For 13 crystals of space group Pnma I calculated the density, mean nearest-neighbour distance and band gap with PBE in GPAW 26.7.0. The results are in the table that follows. Mean atomic masses are taken from the formulas, not from the calculations.

| crystal | mean atomic mass (u) | density (g/cm³) | mean nearest-neighbour distance (Å) | band gap (eV) |
|---|---|---|---|---|
| Na2Te | 58 | 3.207 | 3.1231 | 1.6 |
| BaCl2 | 69 | 3.787 | 3.1404 | 5.1 |
| CsI3 | 128 | 3.983 | 3.1987 | 1.9 |
| Sr2Ge | 83 | 4.002 | 3.2300 | 0.4 |
| CsSnI3 | 126 | 4.440 | 3.3133 | 2.1 |
| BaI2 | 130 | 4.881 | 3.5524 | 3.5 |
| P2Te3 | 89 | 5.224 | 2.5587 | 0.3 |
| FeP | 43 | 6.274 | 2.2353 | 0.0 |
| MnCoP | 48 | 7.058 | 2.2628 | 0.0 |
| ZrGe | 82 | 7.185 | 2.7106 | 0.0 |
| CoMoB | 55 | 8.954 | 2.1801 | 0.0 |
| HfMoC | 95 | 11.060 | 2.1682 | 0.0 |
| HfTaSi | 129 | 12.071 | 2.6543 | 0.0 |

I split the table into the 3 crystals that contain iodine and the remainder. The mean band gap is 2.5 eV in the first group and 0.7 eV in the second. I see a tendency for the mean nearest-neighbour distance to follow the band gap: where the band gap is larger, the mean nearest-neighbour distance is mostly larger too. An example against the trend: BaCl2 has a larger band gap than Sr2Ge, 5.1 eV compared with 0.4 eV, and still a smaller mean nearest-neighbour distance, 3.1404 Å compared with 3.2300 Å. Band gaps from PBE usually underestimate the measured values.